### Results for films that contain nickel: surface energy and work function

Using VASP with PBEsol, we computed the surface energy and work function of 16 films that contain nickel. The table gives the values.

```
crystal           crystal structure    film  surface energy (J/m²)  work function (eV)
Fe4Ni(100)                     C2/m   5.7 Å                    3.2               4.198
NiPtRu2(11-20)                 P3m1   8.1 Å                    3.0               4.837
NiW(101)                     P4/mmm  10.8 Å                    2.7               5.162
Ni3Mo(100)                     Pmmn   6.3 Å                    2.6               5.075
Fe3Ni2(001)                    Immm   6.6 Å                    2.5               4.596
HfNi2Si2(100)                I4/mmm   9.3 Å                    2.5               4.717
Ni3Pd2PtSi3(010)               Amm2  15.7 Å                    2.0               4.832
NiCu5(100)                     C2/m   7.5 Å                    1.9               4.509
NiRuGe2(100)                 Pmn2_1   7.9 Å                    1.9               4.636
TiAl2CoNi2(010)                Amm2   4.0 Å                    1.8               4.376
NiCu6(100)                     C2/m   4.1 Å                    1.8               4.797
Al3CoNiCu(010)                 Amm2   6.1 Å                    1.7               4.735
MnNi2Ge(110)                Heusler   4.0 Å                    1.6               4.377
LaNi2SiGe(110)                 I4mm   4.1 Å                    1.5               3.849
NiPtGe2(010)                 P2_1/c   8.9 Å                    1.3               4.759
NiSiGe(110)            half-Heusler   5.9 Å                    1.2               4.877
```

We found no clear connection between the surface energy and the work function of these crystals. Of the crystals in the table, NiW(101) had the largest work function (5.162 eV) and LaNi2SiGe(110) the smallest work function (3.849 eV).